Calculated work function and density of states near the Fermi level for single layers that contain tellurium

I ran LDA calculations in SIESTA 5.4.2 for 8 single layers that contain tellurium, and the table collects the resulting work function and density of states near the Fermi level.

| crystal | work function (eV) | DOS within 0.2 eV of the Fermi level (states/eV per atom) |
|---|---|---|
| In2Te3 | 5.471 | 0.4 |
| SiSnTe | 5.088 | 0.4 |
| HfTeSe2 | 4.942 | 0.2 |
| PtTe | 4.818 | 0.6 |
| NiTe | 4.776 | 0.8 |
| ReTeSe | 4.561 | 0.6 |
| MnPTe3 | 4.538 | 0.9 |
| ReTe2 | 3.918 | 0.8 |

As a rule of thumb, the density of states near the Fermi level and the work function pull in opposite directions here: where the density of states near the Fermi level is higher, the work function tends to be smaller. The tendency does not hold for In2Te3 compared with HfTeSe2. Although the density of states near the Fermi level of In2Te3 is higher (0.4 states/eV per atom against 0.2 states/eV per atom), its work function, 5.471 eV, is larger than the 4.942 eV of HfTeSe2.